For 12 crystals of two elements, minimum direct gap, density and mean nearest-neighbour distance were calculated with PW91 in GPAW 26.7.0 and are tabulated below. The column of mean atomic mass follows directly from each formula.

```
crystal,minimum direct gap (eV),density (g/cm³),mean atomic mass (u),mean nearest-neighbour distance (Å)
SiO2 (I-42d),5.768,2.133,20,1.63
Si3N4 (P6_3/m),4.429,3.111,20,1.75
GeO2 (P3_121),3.181,4.033,35,1.78
MgO (wurtzite),3.465,2.758,20,1.99
NiP2 (C2/c),0.462,4.458,40,2.21
CaF2 (rutile),6.841,2.647,26,2.27
Au2S (Pn-3m),1.846,9.194,142,2.32
CaF2 (Pnma),7.531,3.368,26,2.33
FeSe2 (Pnnm),0.823,7.064,71,2.37
OsAs2 (Pnnm),0.895,10.811,113,2.47
CdS (wurtzite),1.081,4.648,72,2.56
CaSe (rock salt),3.015,3.737,60,2.98
```

CaF2 (Pnma) has the largest minimum direct gap (7.531 eV), NiP2 the smallest (0.462 eV). Where the density is higher, the minimum direct gap is usually smaller. An exception is Au2S: its density is higher than that of NiP2 (9.194 g/cm³ against 4.458 g/cm³), yet its minimum direct gap is larger (1.846 eV against 0.462 eV). A mean minimum direct gap of 5.796 eV holds for the 3 crystals that contain calcium, compared with 2.439 eV for the others.